Below are 11 crystals that contain silicon with their Young's modulus and density. All values come from PBEsol calculations run in the unnamed plane-wave code.

```
crystal,Young's modulus (GPa),density (g/cm³)
WSi2 (P6_222),387,9.98
TiTa2Si2 (P4/mbm),335,10.21
W2SiC (Pmm2),264,13.12
YTaSi2O8 (I-4m2),256,5.72
PtIrSiGe (Pmc2_1),239,13.41
Ni4Si3Ge (Pm),217,6.70
CoRuSi4 (C2/m),179,5.62
TiNbSiGe (Cmm2),175,6.48
TiPdSi2 (Pmc2_1),136,6.04
Si6GeSn2C3 (P1),119,4.12
CdCu2SiSe4 (Ama2),51,5.44
```

Crystals with a higher Young's modulus mostly have a higher density as well. WSi2 and PtIrSiGe break the pattern. WSi2 has the higher Young's modulus, 387 GPa to 239 GPa, but its density is lower, 9.98 g/cm³ to 13.41 g/cm³. The same happens for YTaSi2O8 compared with Ni4Si3Ge. With 256 GPa against 217 GPa, YTaSi2O8 has the higher Young's modulus of the two, while its density (5.72 g/cm³) is lower than that of Ni4Si3Ge (6.70 g/cm³). The density is highest for PtIrSiGe and lowest for Si6GeSn2C3, with values of 13.41 g/cm³ and 4.12 g/cm³.